For 15 crystals of three elements, the formation energy, elastic constant C11 and elastic constant C44 were computed with MACE-MPA-0, using MACE 0.3.16. The results are given in the table.

<table>
<tr><th>crystal</th><th>structure</th><th>formation energy (eV/atom)</th><th>C11 (GPa)</th><th>C44 (GPa)</th></tr>
<tr><td>InAuS2</td><td>P3m1</td><td>-0.239</td><td>57.4</td><td>2.50</td></tr>
<tr><td>LaGeB12</td><td>P4/mmm</td><td>-0.126</td><td>364.9</td><td>13.12</td></tr>
<tr><td>GaInS3</td><td>R32</td><td>-0.479</td><td>121.6</td><td>14.38</td></tr>
<tr><td>Ge4TeSe3</td><td>R3m</td><td>-0.183</td><td>70.9</td><td>17.50</td></tr>
<tr><td>MgZn5Se6</td><td>R3</td><td>-0.807</td><td>88.3</td><td>19.41</td></tr>
<tr><td>Cu3HgC</td><td>Pm-3m</td><td>0.436</td><td>192.1</td><td>21.49</td></tr>
<tr><td>Ga2CdO4</td><td>R3m</td><td>-1.722</td><td>203.7</td><td>24.33</td></tr>
<tr><td>Zn4CdO5</td><td>R3m</td><td>-1.456</td><td>171.2</td><td>26.58</td></tr>
<tr><td>CoNi2Ru</td><td>R3m</td><td>0.219</td><td>382.4</td><td>35.52</td></tr>
<tr><td>InCo4Ge3</td><td>R3</td><td>-0.074</td><td>235.6</td><td>57.05</td></tr>
<tr><td>ZrNbN2</td><td>P4/mmm</td><td>-1.341</td><td>406.0</td><td>58.41</td></tr>
<tr><td>Zn2NiAu</td><td>P4/mmm</td><td>-0.202</td><td>174.4</td><td>65.70</td></tr>
<tr><td>WSiC2</td><td>R3m</td><td>0.185</td><td>316.9</td><td>71.33</td></tr>
<tr><td>AlRhRu</td><td>P3m1</td><td>-0.332</td><td>379.3</td><td>89.39</td></tr>
<tr><td>TaMn2B6</td><td>P6/mmm</td><td>-0.454</td><td>594.4</td><td>171.31</td></tr>
</table>

- The elastic constant C11 and the elastic constant C44 tend to go together in this table: a higher elastic constant C11 usually comes with a higher elastic constant C44.
- LaGeB12 and Zn4CdO5 go against this trend. LaGeB12 has the higher elastic constant C11 of the two (364.9 GPa against 171.2 GPa), yet its elastic constant C44 (13.12 GPa) is lower than that of Zn4CdO5 (26.58 GPa).
- The same kind of deviation appears when CoNi2Ru is compared with Zn2NiAu. The elastic constant C11 is higher for CoNi2Ru than for Zn2NiAu, at 382.4 GPa and 174.4 GPa respectively, whereas the elastic constant C44 is lower for CoNi2Ru than for Zn2NiAu, at 35.52 GPa against 65.70 GPa.